Let us work through a set of 9 crystals that contain tin. Their mean nearest-neighbour distance and minimum optical phonon frequency were calculated with VASP 6.6.1 at the LAK level and are listed below.

| crystal | structure | mean nearest-neighbour distance (Å) | min. optical phonon at Γ (cm⁻¹) |
|---|---|---|---|
| SnC7 | P-43m | 1.728 | 311.74 |
| Mg2Sn | antifluorite | 2.959 | 189.34 |
| Ca2TiSnO6 | Fm-3m | 2.122 | -232.52 |
| SnO2 | rutile | 2.072 | 128.37 |
| SnPbO3 | cubic perovskite | 2.219 | -103.57 |
| MgSnN2 | P3m1 | 2.054 | 142.19 |
| SnO2 | P4_2/nmc | 2.030 | -44.00 |
| SiGeSn2 | P3m1 | 2.665 | 48.90 |
| SnSiO4 | F-43m | 1.658 | -109.61 |

In this set of crystals, knowing the mean nearest-neighbour distance tells us little about the minimum optical phonon frequency. Among the crystals, 5 contain oxygen. Their minimum optical phonon frequency averages -72.27 cm⁻¹, and that of the other crystals averages 173.04 cm⁻¹.

Look at the signs in the phonon table. Any negative entry is how an imaginary frequency is written, and an imaginary frequency tells us the structure is not stable in this form.